### Volume per atom and density across crystals of space group P3m1

Below are volume per atom and density of 12 crystals of space group P3m1. The values come from MACE-MPA-0 calculations run in MACE 0.3.16. The mass column is derived from the formula alone.

```
crystal	volume per atom (Å³)	mean atomic mass (u)	density (g/cm³)
ZrHfGeO6	10.55	48.7	7.67
Mn2BeSeS2	19.92	43.7	3.64
CaZnO2	15.15	34.4	3.77
Ge5Sn3	27.72	89.9	5.39
HfTiSn2O8	28.79	49.3	2.84
Ge2Pb5C3	23.43	121.7	8.63
AlIn3As4	28.03	83.9	4.97
Al3NiAg	15.70	49.5	5.23
MgZn2O3	12.32	33.8	4.56
MgCd2Te2Se	33.65	97.2	4.80
Ge3SnO8	23.35	38.7	2.75
AlIn5PN5	16.50	58.5	5.89
```

At the top of the volume per atom range is MgCd2Te2Se with 33.65 Å³. At the bottom is ZrHfGeO6 with 10.55 Å³. In most pairs of crystals, the one with the higher mean atomic mass also has the larger volume per atom. An exception: Ge2Pb5C3 has a higher mean atomic mass than HfTiSn2O8 (121.7 u, 49.3 u), while its volume per atom of 23.43 Å³ is smaller than the 28.79 Å³ of HfTiSn2O8.